Minimum direct gap, electron affinity and ionisation energy for a set of films with (010) faces

For 8 films with (010) faces, we calculated the minimum direct gap, electron affinity and ionisation energy with SCAN in VASP, and the results are collected in the table below. The crystal structures used here had previously been relaxed with PBE.

| crystal | crystal structure | film | minimum direct gap (eV) | electron affinity (eV) | ionisation energy (eV) |
|---|---|---|---|---|---|
| Sc3InN4(010) | P2_1/m | 8.1 Å | 0.9 | 3.0 | 3.92 |
| ZnAs(010) | Pbca | 11.0 Å | 1.3 | 4.0 | 4.94 |
| Al2InAs3(010) | Imm2 | 18.7 Å | 1.4 | 4.3 | 5.33 |
| Ga5Sb2As3(010) | Cm | 4.2 Å | 1.6 | 3.9 | 5.21 |
| BeCd2Se2S(010) | Imm2 | 6.1 Å | 1.7 | 3.7 | 5.41 |
| AlGa2As2P(010) | Imm2 | 4.0 Å | 2.0 | 3.5 | 5.53 |
| NbVO5(010) | Cm | 7.5 Å | 2.4 | 5.1 | 7.38 |
| NaAlO2(010) | Pna2_1 | 7.1 Å | 3.5 | 2.5 | 5.99 |

Of all entries, NbVO5(010) has the highest ionisation energy (7.38 eV) and Sc3InN4(010) the lowest (3.92 eV). A larger minimum direct gap is, for most entries, accompanied by a higher ionisation energy. Exceptions do occur. Ga5Sb2As3(010) has a larger minimum direct gap than Al2InAs3(010) (1.6 eV against 1.4 eV), yet its ionisation energy is lower (5.21 eV against 5.33 eV).